## Computed band gap, ionisation energy and surface energy of films with (11-20) faces

We calculated band gap, ionisation energy and surface energy for 12 films with (11-20) faces. The method was PBEsol, and the program was VASP 6.6.1.

| crystal | crystal structure | film | band gap (eV) | ionisation energy (eV) | surface energy (J/m²) |
|---|---|---|---|---|---|
| CaCdAsBr(11-20) | P-6m2 | 9.6 Å | 1.50 | 4.534 | 0.10 |
| MgSiAs2(11-20) | P3m1 | 10.1 Å | 0.41 | 4.729 | 0.31 |
| LiSbTe2(11-20) | P-3m1 | 4.3 Å | 0.95 | 4.620 | 0.32 |
| MgCdSe2(11-20) | P3m1 | 8.5 Å | 2.03 | 6.039 | 0.38 |
| In3SbAsP(11-20) | P3m1 | 4.3 Å | 1.42 | 5.085 | 0.41 |
| MgZnHgS3(11-20) | P3m1 | 6.0 Å | 1.97 | 5.923 | 0.44 |
| ScTlSe2(11-20) | R-3m | 7.8 Å | 1.27 | 4.803 | 0.53 |
| GaBSb2(11-20) | R3m | 8.0 Å | 0.27 | 4.671 | 0.53 |
| Al2BAs3(11-20) | P3m1 | 9.5 Å | 0.51 | 5.014 | 0.60 |
| AlGa2AsP2(11-20) | P3m1 | 3.9 Å | 1.80 | 5.605 | 0.68 |
| SrAs2O6(11-20) | P-31m | 7.4 Å | 2.50 | 7.202 | 0.97 |
| GaAl3N4(11-20) | P3m1 | 7.8 Å | 2.38 | 5.703 | 2.28 |

As a tendency, a larger band gap goes with a higher ionisation energy. The tendency does not hold for CaCdAsBr(11-20) and Al2BAs3(11-20). CaCdAsBr(11-20) has a larger band gap (1.50 eV vs. 0.51 eV). Its ionisation energy is nonetheless lower (4.534 eV vs. 5.014 eV). LiSbTe2(11-20) and MgSiAs2(11-20) are another exception. LiSbTe2(11-20) has the larger band gap, at 0.95 eV against 0.41 eV. Yet its ionisation energy is lower, at 4.620 eV against 4.729 eV.